## Calculated density, maximum atomic spin moment and mean nearest-neighbour distance for a set of crystals of space group F-43m that contain fluorine

The following table summarizes calculated density, maximum atomic spin moment and mean nearest-neighbour distance for 8 crystals of space group F-43m that contain fluorine. The calculations employed PBEsol as implemented in GPAW 26.7.0. The mean atomic mass requires no calculation and is obtained from the chemical formula.

| crystal | density (g/cm³) | max. spin moment of an atom (μB) | mean atomic mass (u) | mean nearest-neighbour distance (Å) |
|---|---|---|---|---|
| Li4MnF7 | 2.43 | 3.626 | 18 | 1.863 |
| Li4FeF7 | 2.43 | 4.156 | 18 | 1.866 |
| Li4NiF7 | 2.56 | 0.822 | 18 | 1.843 |
| Li4CoF7 | 2.49 | 3.125 | 18 | 1.860 |
| KNaVF6 | 2.71 | 0.945 | 25 | 2.016 |
| K2NaCoF6 | 2.78 | 3.109 | 27 | 2.199 |
| RbKRhF6 | 3.82 | 0.684 | 38 | 2.160 |
| CsRbMnF6 | 3.89 | 2.691 | 43 | 2.106 |

- The data indicate an inverse tendency: where the maximum atomic spin moment is larger, the density is mostly lower.
- One departure from the trend concerns K2NaCoF6 and Li4NiF7: the maximum atomic spin moment of K2NaCoF6 is larger (3.109 μB versus 0.822 μB), yet its density (2.78 g/cm³) is higher than that of Li4NiF7 (2.56 g/cm³).
- Among the crystals considered, Li4FeF7 has the largest maximum atomic spin moment (4.156 μB), while RbKRhF6 has the smallest (0.684 μB).
- Separating the 3 crystals that contain potassium from the rest gives mean maximum atomic spin moment values of 1.579 μB and 2.884 μB, respectively.